### Table of bulk modulus, elastic constant C44 and volume per atom: crystals of space group P-3m1 that contain tellurium

The table below lists the bulk modulus, elastic constant C44 and volume per atom of 14 crystals of space group P-3m1 that contain tellurium, all calculated with PET-OMat-S in UPET 0.3.1.

| crystal | bulk modulus (GPa) | C44 (GPa) | volume per atom (Å³) |
|---|---|---|---|
| MnCdTe2 | 47.4 | 7 | 26.78 |
| HfPdTe4 | 23.3 | 8 | 28.98 |
| Hg2SnTe2Se | 43.2 | 9 | 28.70 |
| CrPtTe2 | 78.5 | 10 | 21.90 |
| MnCuTe2 | 56.9 | 12 | 21.86 |
| CdPb2Te3 | 39.2 | 15 | 33.18 |
| CoPtTe2 | 103.9 | 17 | 19.91 |
| MgMnTe2 | 47.0 | 18 | 25.79 |
| Zn2SnTe2Se | 51.0 | 21 | 24.99 |
| Cd2SnTe2Se | 46.2 | 23 | 28.27 |
| PdPtTe4 | 53.6 | 23 | 25.75 |
| Fe2TeSe | 84.3 | 25 | 17.66 |
| Mg3Te2Se | 50.3 | 34 | 24.71 |
| MoTe2O9 | 173.2 | 191 | 13.89 |

At the upper end of the bulk modulus range is MoTe2O9, with 173.2 GPa. At the lower end is HfPdTe4, with 23.3 GPa. Looking at volume per atom and bulk modulus side by side, most crystals with a larger volume per atom show a lower bulk modulus. The trend does not hold for PdPtTe4 and Mg3Te2Se. PdPtTe4 has a larger volume per atom than Mg3Te2Se (25.75 Å³ and 24.71 Å³). Its bulk modulus of 53.6 GPa is still higher than the 50.3 GPa of Mg3Te2Se.